**Densities of states near the Fermi level for a set of crystals that contain vanadium**

For 9 crystals that contain vanadium we computed the densities of states near the Fermi level at the r2SCAN+rVV10 level in VASP. The results are given in the following table. We took structures that had already been relaxed with r2SCAN. We list the mean atomic mass for reference. It is taken from the formula rather than computed.

| crystal | structure | mean atomic mass (u) | DOS within 0.2 eV of the Fermi level (states/eV per atom) |
|---|---|---|---|
| ZrVW | Imma | 108.67 | 1.20 |
| Ta2VC3 | Immm | 74.81 | 0.42 |
| Hf3V3C4 | P3m1 | 73.63 | 0.35 |
| ZrTaVSi6 | P2 | 54.63 | 0.25 |
| Zr2TiVSi4 | Pmm2 | 49.20 | 0.47 |
| Nb2VCN2 | P3m1 | 46.13 | 0.54 |
| NbVCN | R3m | 42.47 | 0.42 |
| Ti4V2CN | P-3m1 | 39.92 | 1.05 |
| TiVN2 | R-3m | 31.71 | 0.53 |

The density of states near the Fermi level is highest for ZrVW (1.20 states/eV per atom) and lowest for ZrTaVSi6 (0.25 states/eV per atom). The mean atomic mass does not follow the density of states near the Fermi level in any obvious way here.